### Maximum gap near the Fermi level and maximum shift of a host atom of copper interstitials in crystals that contain oxygen

Here we look at 12 copper interstitials in crystals that contain oxygen. For each one, the maximum gap near the Fermi level and maximum shift of a host atom were computed with PBE, using the unnamed code, and the results are collected in the table.

```
crystal	crystal structure	defect	max. gap near the Fermi level (eV)	max. shift of a host atom (Å)
ZrHfTi2O8	P2	Cu interstitial, cell of 37 atoms	1.2	0.11
SiO2	Pna2_1	Cu interstitial, cell of 25 atoms	1.4	0.14
LaCuO2	R-3m	Cu interstitial, −1.5% biaxial strain in the (0001) plane, cell of 29 atoms	1.4	0.15
Ta2O5	Cmmm	Cu interstitial, +1.5% biaxial strain in the (001) plane, cell of 43 atoms	1.2	0.15
SrCeO3	P3m1	Cu interstitial, −1.5% biaxial strain in the (0001) plane, cell of 46 atoms	1.0	0.24
TaInO4	P2/c	Cu interstitial, cell of 25 atoms	1.7	0.25
MgCdSn2O6	R3	Cu interstitial, cell of 41 atoms	0.4	0.33
FeAgMo2O8	P2	Cu interstitial, cell of 25 atoms	0.2	0.33
NaLaSeO	R3m	Cu interstitial, cell of 29 atoms	1.5	0.41
ZnCdO2	P-4m2	Cu interstitial, cell of 33 atoms	0.3	0.95
MgO	wurtzite	Cu interstitial, cell of 49 atoms	2.2	1.07
Na2O	antifluorite	Cu interstitial, cell of 49 atoms	1.4	1.16
```

For maximum shift of a host atom, the table runs from 0.11 Å for the Cu interstitial in ZrHfTi2O8 up to 1.16 Å for the Cu interstitial in Na2O. Plotting maximum shift of a host atom against maximum gap near the Fermi level for these crystals would give no clear trend.